Computed lattice parameter a and density across crystals of the CsCl type that contain oxygen

This section collects lattice parameter a and density for 7 crystals of the CsCl type that contain oxygen. The values are results of LDA calculations carried out with VASP 6.6.1. Note on the table: the mean atomic mass follows from the formula and is not an output of the calculations.

\begin{tabular}{lrrr}
\hline
crystal & a (Å) & mean atomic mass (u) & density (g/cm³) \\
\hline
PbO & 3.13 & 111.60 & 12.13 \\
SmO & 2.98 & 83.18 & 10.48 \\
SnO & 3.05 & 67.35 & 7.87 \\
ZnO & 2.62 & 40.69 & 7.54 \\
FeO & 2.58 & 35.92 & 6.98 \\
SrO & 3.05 & 51.81 & 6.07 \\
CaO & 2.85 & 28.04 & 4.01 \\
\hline
\end{tabular}

The lattice parameter a and the mean atomic mass tend to rise together: a larger lattice parameter a usually comes with a higher mean atomic mass. Not every pair follows the rule. For SrO the lattice parameter a is 3.05 Å and for SmO it is 2.98 Å, yet the mean atomic mass of SrO (51.81 u) is lower than that of SmO (83.18 u). Of all entries, FeO shows the smallest lattice parameter a, 2.58 Å, and PbO the largest, 3.13 Å.